For 9 point defects in crystals that contain germanium, the density of states near the Fermi level and defect formation energy were computed with VASP using PBEsol. The values are collected in the table below.

```
crystal     crystal structure                                                               defect  DOS within 0.4 eV of the Fermi level (states/eV per atom)  defect formation energy (eV)
YAl2Ge2                 P-3m1                                          Y vacancy, cell of 29 atoms                                                      0.250                          2.69
VGe3                    Pm-3n                                     H interstitial, cell of 33 atoms                                                      0.650                          0.67
Ge5Sn3                    R3m                                     F interstitial, cell of 33 atoms                                                      0.118                         −2.26
Ge                   I4_1/amd  Ge vacancy, +1% biaxial strain in the (001) plane, cell of 31 atoms                                                      0.233                          2.63
W3MoSi7Ge                  Pm                           Si vacancy (site 6 of 7), cell of 23 atoms                                                      0.380                          3.09
Hf2SiGeTe2              P-4m2                                  Ge-on-Si antisite, cell of 24 atoms                                                      0.175                          0.09
Si4Ge3C                  Amm2                   Ge-on-Si antisite (next to 4 Ge), cell of 32 atoms                                                      0.160                          0.20
GeSn                     P3m1                    Sn-on-Ge antisite (site 1 of 3), cell of 24 atoms                                                      0.154                         −0.07
Si9GeC2                    Pm                     Si-on-C antisite (site 1 of 2), cell of 24 atoms                                                      0.111                          0.25
```

No crystal in the table exceeds the H interstitial in VGe3 in density of states near the Fermi level (0.650 states/eV per atom), and none falls below the Si-on-C antisite in Si9GeC2 (0.111 states/eV per atom). Broadly speaking, defect formation energy and density of states near the Fermi level move together: the crystals whose defect formation energy is higher mostly show a higher density of states near the Fermi level. A comparison of the Y vacancy in YAl2Ge2 with the H interstitial in VGe3 runs the other way. With 2.69 eV against 0.67 eV, the defect formation energy of the Y vacancy in YAl2Ge2 is higher, while its density of states near the Fermi level, 0.250 states/eV per atom against 0.650 states/eV per atom, is lower. In the case of the Si-on-C antisite in Si9GeC2 and the Ge-on-Si antisite in Hf2SiGeTe2, the trend fails as well. With 0.25 eV, the defect formation energy of the Si-on-C antisite in Si9GeC2 is higher than that of the Ge-on-Si antisite in Hf2SiGeTe2 (0.09 eV), whereas the density of states near the Fermi level of the Si-on-C antisite in Si9GeC2, at 0.111 states/eV per atom, is lower than the 0.175 states/eV per atom of the Ge-on-Si antisite in Hf2SiGeTe2.